### Calculated lattice parameter a and density for crystals of space group R-3c

This table collects calculated lattice parameter a and density for 11 crystals of space group R-3c. The method throughout is PBE+D3(BJ), and the program is SIESTA. The mean atomic mass is not a result of the calculations. It follows directly from the chemical formula.

```
crystal   a (Å)  density (g/cm³)  mean atomic mass (u)
NaNO3    5.1322              2.3                    17
CaCO3    5.0176              2.7                    20
Al2O3    4.7985              3.9                    20
CaSiO3   5.3978              2.8                    23
ZnCO3    4.7092              4.4                    25
AlGaO3   4.9887              5.1                    29
CaGeO3   5.5721              3.7                    32
CdCO3    5.0173              4.9                    34
Ga2O3    5.0708              6.2                    37
AlInO3   5.2205              6.2                    38
LaAlO3   5.3772              6.5                    43
```

Broadly, the density follows the mean atomic mass: a higher mean atomic mass mostly goes with a higher density. CaGeO3 and ZnCO3 show an exception. The mean atomic mass is higher for CaGeO3 (32 u, against 25 u for ZnCO3), yet the density of CaGeO3 is lower: 3.7 g/cm³ against 4.4 g/cm³. CaGeO3 is less dense than ZnCO3 even though its atoms are heavier. The reason is that they take up more room, 14.560 Å³ per atom against 9.559 Å³, and density is the mean atomic mass divided by the volume per atom.